# Elastic constant C13 and density of states near the Fermi level across a set of crystals of two elements

This table covers 11 crystals of two elements. For each crystal it gives elastic constant C13 and density of states near the Fermi level. The values come from r2SCAN calculations run in the unnamed code.

| crystal | C13 (GPa) | DOS within 0.2 eV of the Fermi level (states/eV per atom) |
|---|---|---|
| Ba3N (P6_3/mcm) | 3 | 0.70 |
| NaHg2 (P6/mmm) | 13 | 0.35 |
| GePb (wurtzite) | 22 | 0.10 |
| Y2C (R-3m) | 23 | 0.77 |
| ZrSe (NiAs type) | 88 | 0.38 |
| PdSe (P4_2/mmc) | 90 | 0.29 |
| Nb3Al5 (P4/mmm) | 96 | 0.44 |
| AlPd (R-3m) | 104 | 0.27 |
| Fe7Ni2 (P-31m) | 132 | 0.58 |
| Mn2N (P-31m) | 136 | 0.40 |
| W5Mo4 (P-3m1) | 211 | 0.48 |

For W5Mo4, the elastic constant C13 is 211 GPa. No other crystal in the table reaches this value. At the other end, Ba3N has the lowest elastic constant C13, 3 GPa. No clear tendency links the elastic constant C13 to the density of states near the Fermi level in these data.